## Calculated maximum atomic spin moment and gap between filled and empty levels of point defects in crystals that contain barium

The table lists the maximum atomic spin moment and gap between filled and empty levels of 9 point defects in crystals that contain barium, all calculated with optB88-vdW in SIESTA 5.4.2. All calculations start from structures that had been relaxed with r2SCAN.

```
crystal	crystal structure	defect	max. spin moment of an atom (μB)	gap between filled and empty levels (eV)
BaTiB2O6	R-3	Sb-doped, cell of 40 atoms	0.25	0.028
Ba2SnO4	Pbam	Ga-doped, cell of 28 atoms	0.34	0.000
BaNiO2	Cmcm	6.25% Al	0.35	0.000
Ba3In2SeO5	P4/mmm	P-doped, cell of 44 atoms	0.67	0.000
Ba4Zr2HfTiO12	I4mm	4.17% N	0.74	0.242
BaIF	P4/nmm	12.5% S	0.80	0.391
BaO2	I4/mmm	Si-doped, cell of 24 atoms	1.12	0.523
Ba6Ni5O15	R32	Co-doped, cell of 26 atoms	1.62	0.000
Ba2LaRuO6	R-3	Cl-doped, cell of 30 atoms	1.80	0.000
```

Of all entries, Cl-doped Ba2LaRuO6 shows the largest maximum atomic spin moment and Sb-doped BaTiB2O6 the smallest maximum atomic spin moment. The gap between filled and empty levels does not follow the maximum atomic spin moment in any clear way within this set.